Values of mean nearest-neighbour distance and work function for 9 films with (110) faces are given below. They were calculated with the unnamed plane-wave code at the r2SCAN level.

| crystal | crystal structure | film | mean nearest-neighbour distance (Å) | work function (eV) |
|---|---|---|---|---|
| VO2(110) | P4_2/mnm | 9.6 Å | 1.8470 | 5.7 |
| SrCu2N2(110) | P2/m | 12.5 Å | 1.9874 | 2.8 |
| TaMoN(110) | P4/nmm | 10.8 Å | 2.1546 | 3.8 |
| TiCo2Hg(110) | Heusler | 4.3 Å | 2.2941 | 4.4 |
| NbP(110) | I4_1md | 5.9 Å | 2.4617 | 3.8 |
| Ta2Ni3(110) | P4/nmm | 6.6 Å | 2.4907 | 4.7 |
| TiAlRu2(110) | P4/mmm | 4.3 Å | 2.5186 | 4.6 |
| MgTiTlAg(110) | F-43m | 4.8 Å | 2.7718 | 4.0 |
| PbBi(110) | P4/mmm | 7.5 Å | 3.4157 | 4.0 |

VO2(110) and SrCu2N2(110) mark the two ends of the work function range. The value is 5.7 eV for VO2(110) and 2.8 eV for SrCu2N2(110). No clear link between the work function and the mean nearest-neighbour distance is seen here.